## Calculated formation energy, transverse speed of sound, longitudinal speed of sound and Poisson's ratio for crystals that contain bismuth

Each row of the table is one of 17 crystals that contain bismuth. The columns hold formation energy, transverse speed of sound, longitudinal speed of sound and Poisson's ratio, and these were computed in MACE 0.3.16 with MACE-MPA-0.

\begin{tabular}{lrrrrr}
\hline
crystal & structure & formation energy (eV/atom) & transverse speed of sound (km/s) & longitudinal speed of sound (km/s) & Poisson's ratio \\
\hline
NbBiO4 & Cmmm & -2.12 & 2.89 & 5.8 & 0.34 \\
LaBiO4 & C2/c & -2.16 & 2.53 & 4.8 & 0.31 \\
ScGaBi2O6 & R-3 & -2.06 & 2.69 & 4.7 & 0.25 \\
Zr5Bi3P & P6\_3/mcm & -0.66 & 2.65 & 4.5 & 0.24 \\
GaBiO3 & C2/m & -1.66 & 2.08 & 4.4 & 0.36 \\
CdBi2O6 & Pmn2\_1 & -0.96 & 2.43 & 4.4 & 0.28 \\
Y4BiSb3 & Pm-3m & -1.10 & 2.32 & 4.0 & 0.25 \\
Ni2SnBi & P-3m1 & -0.12 & 2.09 & 3.9 & 0.30 \\
LaBiTeO2 & I4mm & -2.08 & 1.71 & 3.7 & 0.36 \\
ZnSiBiSb & I2\_12\_12\_1 & 0.13 & 1.60 & 3.4 & 0.36 \\
MgZrBi2 & R-3m & -0.16 & 1.57 & 3.1 & 0.33 \\
Ni3Bi4 & C2/m & 0.01 & 1.43 & 3.1 & 0.36 \\
BaLiBi & P-6m2 & -0.79 & 1.52 & 2.7 & 0.27 \\
InBi & zinc blende & 0.02 & 1.35 & 2.7 & 0.33 \\
AgBi2 & Cmcm & 0.07 & 0.98 & 2.4 & 0.40 \\
NiBi2 & P31m & -0.03 & 1.15 & 2.4 & 0.36 \\
K4AgAuBi2 & C2/m & -0.39 & 1.29 & 2.4 & 0.30 \\
\hline
\end{tabular}

Sorting the rows by formation energy reveals a pattern. Crystals whose formation energy is higher tend to have a longitudinal speed of sound that is lower, though not in every case. The tendency does not hold everywhere. Take ZnSiBiSb and K4AgAuBi2. The formation energy of ZnSiBiSb is 0.13 eV/atom and that of K4AgAuBi2 is -0.39 eV/atom, so ZnSiBiSb has the higher formation energy. Even so, the longitudinal speed of sound of ZnSiBiSb is higher than that of K4AgAuBi2, 3.4 km/s compared with 2.4 km/s.

It is worth remembering that some of these crystals exist only on paper. Calculations of this kind cannot show whether all of them can be made.